Table of elastic constant C13, elastic constant C33, density and shear modulus: crystals of four elements

Each row below is one of 10 crystals of four elements, with its elastic constant C13, elastic constant C33, density and shear modulus as calculated by the unnamed code using PBEsol.

| crystal | C13 (GPa) | C33 (GPa) | density (g/cm³) | shear modulus (GPa) |
|---|---|---|---|---|
| KMgScN2 (P-4m2) | 10 | 68.70 | 2.40 | 23 |
| Cu2ZnSnS4 (I-42m) | 67 | 105.61 | 4.70 | 31 |
| Mn6AlCuC2 (P4/mmm) | 90 | 404.21 | 6.89 | 114 |
| MgSnAsP (R3m) | 27 | 79.27 | 3.94 | 20 |
| Al3InBAs5 (R3m) | 41 | 159.42 | 4.38 | 36 |
| MgCd3Se2S2 (P3m1) | 39 | 87.61 | 4.69 | 16 |
| Y2GaInO6 (R3) | 104 | 212.05 | 6.03 | 59 |
| Zr3NbC2N2 (R-3m) | 172 | 477.34 | 7.35 | 184 |
| ZrAlSiC (P4/mmm) | 44 | 178.73 | 4.25 | 26 |
| ZrHfNbN3 (P3m1) | 215 | 451.67 | 9.98 | 167 |

- Of all entries, KMgScN2 has the lowest density and ZrHfNbN3 the highest, at 2.40 g/cm³ and 9.98 g/cm³ respectively.
- On the whole, density and elastic constant C13 rise together here: a higher density usually comes with a higher elastic constant C13.
- One exception is MgCd3Se2S2. Its density is higher than that of ZrAlSiC (4.69 g/cm³ against 4.25 g/cm³), yet its elastic constant C13 is lower (39 GPa against 44 GPa).
- Averaged over the 3 crystals that contain magnesium, the density is 3.68 g/cm³. For the remaining crystals it is 6.23 g/cm³.